Crystals that contain oxygen: degrees of spin polarisation near the Fermi level

This table collects calculated degrees of spin polarisation near the Fermi level for 9 crystals that contain oxygen. The calculations were carried out in FLEUR with PBEsol. Before these calculations, the structures were relaxed using a different method, PBE. The mean atomic mass is fixed by the formula, so it is not one of the calculated results.

```
crystal           structure  mean atomic mass (u)  degree of spin polarisation (%)
Ba2ZrVO6             P4/mmm                  51.3                            98.82
SrRuO3     cubic perovskite                  47.3                             8.87
LaYFe2O6             P4/mmm                  43.5                            62.73
Sr2TiRuO6            P4/mmm                  42.0                            20.09
Sr2VO4               I4/mmm                  41.5                            82.91
SrMn2O3                Cmmm                  40.9                            31.98
YCoO3      cubic perovskite                  39.2                            80.81
Y2MnFeO6              Fm-3m                  38.5                            77.63
NiO               rock salt                  37.3                            12.38
```

The degree of spin polarisation near the Fermi level ranges from 8.87 % for SrRuO3 up to 98.82 % for Ba2ZrVO6. No clear trend links the degree of spin polarisation near the Fermi level to the mean atomic mass in this set of results. Sr2TiRuO6 (mean atomic mass 42.0 u) and Sr2VO4 (mean atomic mass 41.5 u) are nearly identical in mean atomic mass but not in degree of spin polarisation near the Fermi level, which is 20.09 % and 82.91 % respectively. The 3 crystals that contain yttrium have a mean degree of spin polarisation near the Fermi level of 73.72 %, whereas the others have a mean of 42.51 %.